# Calculated electron affinity, band gap and mean nearest-neighbour distance of films that contain fluorine

The following values of electron affinity, band gap and mean nearest-neighbour distance were computed for 12 films that contain fluorine. All calculations were performed with PBEsol in Quantum ESPRESSO 7.5.

```
crystal	crystal structure	film	electron affinity (eV)	band gap (eV)	mean nearest-neighbour distance (Å)
Li2MnO2F(010)	Cc	13.1 Å	3.764	0.27	1.91
Li4NF(001)	I4_1/a	4.9 Å	1.709	0.83	1.88
K2MnF4(001)	I4/mmm	6.6 Å	1.138	0.86	2.29
LaSeF(11-20)	P6_3/mmc	6.3 Å	2.814	1.80	2.49
Cs2IF(100)	P4/mbm	17.4 Å	0.745	2.57	3.07
BaIF(100)	P4/nmm	6.9 Å	1.575	3.26	2.88
CsBrF6(11-20)	R-3	4.0 Å	4.441	3.70	2.03
NaZnF3(001)	Pnma	8.1 Å	3.572	3.72	2.04
PbF2(111)	fluorite	10.2 Å	2.439	4.16	2.48
CsKF2(110)	P4/mmm	11.4 Å	0.762	4.53	2.72
BaZnF4(110)	Cmc2_1	12.1 Å	1.596	4.54	2.09
KF(001)	rock salt	21.2 Å	0.745	5.32	2.64
```

Of the crystals listed, Cs2IF(100) has the largest mean nearest-neighbour distance (3.07 Å), while Li4NF(001) has the smallest mean nearest-neighbour distance (1.88 Å). On the whole, a larger mean nearest-neighbour distance is accompanied by a smaller electron affinity, though some exceptions occur.

An exception to this is found in LaSeF(11-20) and BaZnF4(110). The mean nearest-neighbour distance of LaSeF(11-20) is larger (2.49 Å against 2.09 Å), yet its electron affinity is larger, at 2.814 eV compared with 1.596 eV. The same is observed for NaZnF3(001) relative to Li4NF(001): with 2.04 Å against 1.88 Å, the mean nearest-neighbour distance of NaZnF3(001) is larger, and yet its electron affinity is larger, at 3.572 eV compared with 1.709 eV.